**Effective electron masses of crystals of two elements**

We calculated the effective electron masses of 6 crystals of two elements with revTPSS, running the calculations in VASP 6.6.1. The table gathers the results. The geometry of each crystal comes from an earlier relaxation with PBE, a separate method. One column needs no calculation at all: the mean atomic mass comes straight from the formula.

| crystal | structure | electron mass (mₑ) | mean atomic mass (u) |
|---|---|---|---|
| In2O3 | Pbcn | 0.1 | 56 |
| Si9Ge5 | Cm | 0.2 | 44 |
| Si9Ge5 | R3m | 0.3 | 44 |
| Cs2Te3 | Cmc2_1 | 0.4 | 130 |
| Cs2Se3 | Cmc2_1 | 0.5 | 101 |
| TiO2 | Pnma | 2.4 | 27 |

Start by finding the ends of the range. TiO2 has the largest effective electron mass in the table, 2.4 mₑ, and In2O3 has the smallest effective electron mass, 0.1 mₑ. If you look for a link between mean atomic mass and effective electron mass here, you will not find a clear one.